# Crystals with the antifluorite structure that contain selenium: density and volume per atom

Calculated density and volume per atom (method PBE, code VASP 6.6.1) are tabulated for 12 crystals with the antifluorite structure that contain selenium. Mean atomic masses are taken from the chemical formula, not calculated.

| crystal | density (g/cm³) | volume per atom (Å³) | mean atomic mass (u) |
|---|---|---|---|
| W2Se | 14.1 | 17.6 | 148.88 |
| Hg2Se | 9.3 | 28.4 | 160.05 |
| Sb2Se | 6.2 | 28.6 | 107.50 |
| Cd2Se | 6.1 | 27.7 | 101.26 |
| Sn2Se | 5.7 | 30.8 | 105.46 |
| As2Se | 5.4 | 23.3 | 76.27 |
| In2Se | 5.1 | 33.5 | 102.87 |
| H2Se | 4.6 | 9.8 | 27.00 |
| Ga2Se | 4.5 | 27.1 | 72.81 |
| Be2Se | 3.5 | 15.4 | 32.33 |
| Ca2Se | 3.0 | 29.3 | 53.04 |
| Na2Se | 2.6 | 26.9 | 41.65 |

- The density follows the mean atomic mass in most cases: a higher mean atomic mass, a higher density.
- The trend does not hold for Ca2Se compared with H2Se. With a mean atomic mass of 53.04 u against 27.00 u, Ca2Se still has the lower density, 3.0 g/cm³ against 4.6 g/cm³.
- The lower density of Ca2Se relative to H2Se comes from its volume per atom (29.3 Å³ against 9.8 Å³), which outweighs its higher mean atomic mass.
- The highest density belongs to W2Se and the lowest density to Na2Se.